This table covers 13 crystals of space group R3m. It shows density and maximum zone-centre phonon frequency without LO shift. These were computed with MACE-MPA-0, using MACE. The mean atomic mass is not a calculated result. It follows from the formula.

| crystal | density (g/cm³) | mean atomic mass (u) | max. phonon at Γ, no LO shift (cm⁻¹) |
|---|---|---|---|
| Fe3PO7 | 3.799 | 28 | 927.97 |
| CuSeCN | 3.530 | 42 | 2205.44 |
| HfTi2V2N5 | 7.619 | 45 | 527.69 |
| Mg3Cd4O7 | 5.048 | 45 | 567.99 |
| Mg4CdTeS4 | 2.978 | 47 | 364.49 |
| Ni2MoSi3 | 5.931 | 50 | 346.15 |
| Al2CuAg | 6.018 | 56 | 284.91 |
| FeCoNi2 | 8.447 | 58 | 240.82 |
| Mn2TeSe | 4.457 | 79 | 201.43 |
| Ge2TeSe | 5.654 | 88 | 174.29 |
| In3B2Sb4P | 5.514 | 88 | 522.90 |
| AlBiSbAs | 6.938 | 108 | 183.90 |
| In2BiSb | 6.176 | 140 | 161.96 |

- The maximum zone-centre phonon frequency without LO shift ranges from 161.96 cm⁻¹ for In2BiSb to 2205.44 cm⁻¹ for CuSeCN.
- As a rule, a higher mean atomic mass comes with a lower maximum zone-centre phonon frequency without LO shift. The rule is not strict.
- Compare In3B2Sb4P with Al2CuAg. In3B2Sb4P has the higher mean atomic mass: 88 u against 56 u. Its maximum zone-centre phonon frequency without LO shift is higher, though: 522.90 cm⁻¹ against 284.91 cm⁻¹.